This page collects calculated values of defect formation energy, maximum atomic spin moment and gap between filled and empty levels for 10 point defects in crystals that contain oxygen. All calculations were carried out in GPAW 26.7.0 with PBEsol.

```json
[
  {"crystal": "WMoO6", "crystal structure": "P4/n", "defect": "W vacancy, cell of 31 atoms", "defect formation energy (eV)": 16.9, "max. spin moment of an atom (μB)": 0.2, "gap between filled and empty levels (eV)": 0.1},
  {"crystal": "Zr3HfO8", "crystal structure": "P-42m", "defect": "Zr vacancy (4-fold site), cell of 23 atoms", "defect formation energy (eV)": 16.6, "max. spin moment of an atom (μB)": 0.4, "gap between filled and empty levels (eV)": 0.2},
  {"crystal": "MgZnAl4O8", "crystal structure": "F-43m", "defect": "Al vacancy, cell of 27 atoms", "defect formation energy (eV)": 12.0, "max. spin moment of an atom (μB)": 0.3, "gap between filled and empty levels (eV)": 0.0},
  {"crystal": "BPO4", "crystal structure": "I-4", "defect": "B vacancy, cell of 29 atoms", "defect formation energy (eV)": 11.7, "max. spin moment of an atom (μB)": 0.4, "gap between filled and empty levels (eV)": 0.5},
  {"crystal": "HfGeSn2O8", "crystal structure": "Immm", "defect": "Sn vacancy, cell of 23 atoms", "defect formation energy (eV)": 11.6, "max. spin moment of an atom (μB)": 0.5, "gap between filled and empty levels (eV)": 0.0},
  {"crystal": "AlInCdO4", "crystal structure": "Cm", "defect": "In vacancy, −1.6% biaxial strain in the (11-20) plane, cell of 27 atoms", "defect formation energy (eV)": 8.6, "max. spin moment of an atom (μB)": 0.3, "gap between filled and empty levels (eV)": 0.0},
  {"crystal": "Y2TaNbO8", "crystal structure": "P2", "defect": "Ta-on-Y antisite (site 2 of 2), cell of 24 atoms", "defect formation energy (eV)": 5.6, "max. spin moment of an atom (μB)": 0.5, "gap between filled and empty levels (eV)": 0.0},
  {"crystal": "HfTi3O8", "crystal structure": "P2/m", "defect": "O vacancy (site 3 of 4), cell of 23 atoms", "defect formation energy (eV)": 5.5, "max. spin moment of an atom (μB)": 0.4, "gap between filled and empty levels (eV)": 0.0},
  {"crystal": "SrTiO3", "crystal structure": "cubic perovskite", "defect": "Ti-on-Sr antisite, cell of 40 atoms", "defect formation energy (eV)": 5.0, "max. spin moment of an atom (μB)": 1.3, "gap between filled and empty levels (eV)": 0.0},
  {"crystal": "MgTi2CdO6", "crystal structure": "R3", "defect": "Ti-on-Mg antisite, cell of 40 atoms", "defect formation energy (eV)": 0.8, "max. spin moment of an atom (μB)": 0.6, "gap between filled and empty levels (eV)": 0.0}
]
```

A higher defect formation energy usually goes with a smaller maximum atomic spin moment in this table. The Zr vacancy in Zr3HfO8 and the In vacancy in AlInCdO4 run counter to this tendency. The Zr vacancy in Zr3HfO8 has the higher defect formation energy of the two, 16.6 eV against 8.6 eV, but a larger maximum atomic spin moment, 0.4 μB against 0.3 μB. A further exception is the Sn vacancy in HfGeSn2O8 compared with the O vacancy in HfTi3O8: the defect formation energy of the Sn vacancy in HfGeSn2O8 is higher (11.6 eV against 5.5 eV), yet its maximum atomic spin moment is larger (0.5 μB against 0.4 μB). The 3 crystals that contain titanium have a mean defect formation energy of 3.8 eV, compared with 11.9 eV for the others. Only neutral defects are treated, and the energies assume that atoms are exchanged with the pure elements.